For 8 nitrogen vacancies, the following table gives the maximum atomic spin moment and maximum shift of a host atom as calculated with PBE in Quantum ESPRESSO.

<table>
<tr><th>crystal</th><th>crystal structure</th><th>defect</th><th>max. spin moment of an atom (μB)</th><th>max. shift of a host atom (Å)</th></tr>
<tr><td>Si5GeN8</td><td>Pm</td><td>N vacancy (site 1 of 8), cell of 27 atoms</td><td>0.097</td><td>0.21</td></tr>
<tr><td>Si3Ge3N8</td><td>Cc</td><td>N vacancy (site 2 of 8), cell of 27 atoms</td><td>0.081</td><td>0.19</td></tr>
<tr><td>ZrSi5N8</td><td>I-4</td><td>N vacancy (next to 3 Si), cell of 27 atoms</td><td>0.076</td><td>0.18</td></tr>
<tr><td>ScAlN2</td><td>P3m1</td><td>N vacancy (next to 3 Al and 1 Sc), cell of 35 atoms</td><td>0.097</td><td>0.11</td></tr>
<tr><td>BN</td><td>–</td><td>N vacancy, sheet, cell of 31 atoms</td><td>0.048</td><td>0.10</td></tr>
<tr><td>Si3N4</td><td>P6_3/m</td><td>N vacancy (site 1 of 2), cell of 27 atoms</td><td>0.051</td><td>0.08</td></tr>
<tr><td>GaAlN2</td><td>P3m1</td><td>N vacancy (next to 3 Al and 1 Ga), cell of 35 atoms</td><td>0.064</td><td>0.07</td></tr>
<tr><td>CrN</td><td>I4/mmm</td><td>N vacancy, cell of 31 atoms</td><td>2.091</td><td>0.02</td></tr>
</table>

Knowing the maximum atomic spin moment of a crystal here tells you little about its maximum shift of a host atom. On average, the maximum shift of a host atom is 0.17 Å for the 4 crystals that contain silicon and 0.07 Å for the rest. The maximum shift of a host atom ranges from 0.02 Å for the N vacancy in CrN up to 0.21 Å for the N vacancy in Si5GeN8.